The table below lists the electron–phonon coupling constant and lattice parameter a of 10 crystals of the Cu3Au type, all of which were calculated with PBEsol in ABINIT 10.8.3.

\begin{tabular}{lrr}
\hline
crystal & electron–phonon coupling λ & a (Å) \\
\hline
TiNi3 & 0.088 & 3.5584 \\
Al3Rh & 0.291 & 3.8423 \\
TiAl3 & 0.329 & 3.9472 \\
YPt3 & 0.263 & 4.0625 \\
ScAl3 & 0.192 & 4.0703 \\
LuAl3 & 0.249 & 4.1396 \\
Zr3Al & 0.435 & 4.3300 \\
ScIn3 & 0.475 & 4.4562 \\
YIn3 & 0.441 & 4.5674 \\
YSn3 & 1.042 & 4.6483 \\
\hline
\end{tabular}

There is a tendency in the table for a larger electron–phonon coupling constant to go together with a larger lattice parameter a, even if not every crystal fits it. Al3Rh does not follow this trend, however: its electron–phonon coupling constant is larger than that of ScAl3 (0.291 against 0.192), yet its lattice parameter a, 3.8423 Å, is smaller than the 4.0703 Å of ScAl3.